## Crystals of space group P6/mmm: calculated volume per atom and density

Consider the 9 crystals of space group P6/mmm in the table below, whose volume per atom and density have been obtained from PBE calculations run in VASP. Note that the column for the mean atomic mass comes from the formula alone and not from the calculations.

<table>
<tr><th>crystal</th><th>volume per atom (Å³)</th><th>density (g/cm³)</th><th>mean atomic mass (u)</th></tr>
<tr><td>Ru2Sn</td><td>16.54</td><td>10.74</td><td>107</td></tr>
<tr><td>BiAs2</td><td>24.14</td><td>8.23</td><td>120</td></tr>
<tr><td>TiTl2Sb3</td><td>30.97</td><td>7.34</td><td>137</td></tr>
<tr><td>As5S</td><td>20.43</td><td>5.51</td><td>68</td></tr>
<tr><td>MnF2</td><td>11.13</td><td>4.62</td><td>31</td></tr>
<tr><td>ScAs4</td><td>27.66</td><td>4.14</td><td>69</td></tr>
<tr><td>Li2Y2Sn</td><td>31.15</td><td>3.31</td><td>62</td></tr>
<tr><td>BaSr2S3</td><td>52.83</td><td>2.14</td><td>68</td></tr>
<tr><td>NaS6</td><td>27.13</td><td>1.88</td><td>31</td></tr>
</table>

As a rule, though not without exceptions, a higher mean atomic mass goes together with a higher density in this table. A case that runs against it is BaSr2S3, whose mean atomic mass of 68 u exceeds the 31 u of MnF2, while its density of 2.14 g/cm³ is lower than the value for MnF2, 4.62 g/cm³. The density of BaSr2S3 is lower than that of MnF2 even though BaSr2S3 has the heavier atoms. This is explained by the volume per atom, which is 52.83 Å³ for BaSr2S3 and only 11.13 Å³ for MnF2. Because density equals mean atomic mass over volume per atom, the extra room taken by each atom of BaSr2S3 more than cancels its extra mass.